Listed: maximum gap near the Fermi level, change in volume per atom and distance to the site's neighbours of 13 point defects in crystals that contain tantalum. All values were calculated with PBEsol in the unnamed plane-wave code.

```
crystal     crystal structure                      defect  max. gap near the Fermi level (eV)  change in volume (%)  mean distance to neighbours (Å)
LuTa2InO8                  P2  Sc-doped, cell of 48 atoms                                3.62                  -0.8                           2.1274
LiTaO3                    R3c   B-doped, cell of 40 atoms                                3.57                  -1.1                           2.1533
GdTaO4                   C2/c  Cl-doped, cell of 24 atoms                                3.44                   5.7                           2.4282
K3TaO8                  I-42m  Rb-doped, cell of 24 atoms                                3.27                   1.7                           2.7534
BaTaAlPbO6              F-43m  Cl-doped, cell of 30 atoms                                2.94                   6.6                           2.5144
Ba3SrTa2O9             P6_3/m   S-doped, cell of 30 atoms                                2.94                   1.3                           2.6359
Ba2LaTaO6                 R-3  Se-doped, cell of 30 atoms                                2.47                   4.3                           2.6766
KNaTa2O6               P4/mmm  Cl-doped, cell of 40 atoms                                2.30                   2.1                           2.3939
ScTaPb2O6                Amm2  Bi-doped, cell of 30 atoms                                2.29                  -0.9                           2.2818
ScTaO4                   P2/c  Re-doped, cell of 24 atoms                                2.22                  -0.3                           1.9683
K3Ta2NbO9              P4/mmm  Cl-doped, cell of 60 atoms                                1.70                   1.9                           2.4033
TaCu3Se4                P-43m   S-doped, cell of 32 atoms                                1.54                  -0.5                           2.3100
Ta2O5                    Pmmn                     2.5% Ge                                1.05                   1.4                           2.3929
```

- The change in volume per atom of Cl-doped BaTaAlPbO6, 6.6 %, is the largest change in volume per atom in the table. At the other end stands B-doped LiTaO3 with -1.1 %.
- A tendency is seen for the change in volume per atom to be larger in crystals whose distance to the site's neighbours is larger.
- Rb-doped K3TaO8 and Cl-doped GdTaO4 run against this. Rb-doped K3TaO8 has the larger distance to the site's neighbours (2.7534 Å against 2.4282 Å), but its change in volume per atom, 1.7 %, is smaller than the 5.7 % of Cl-doped GdTaO4.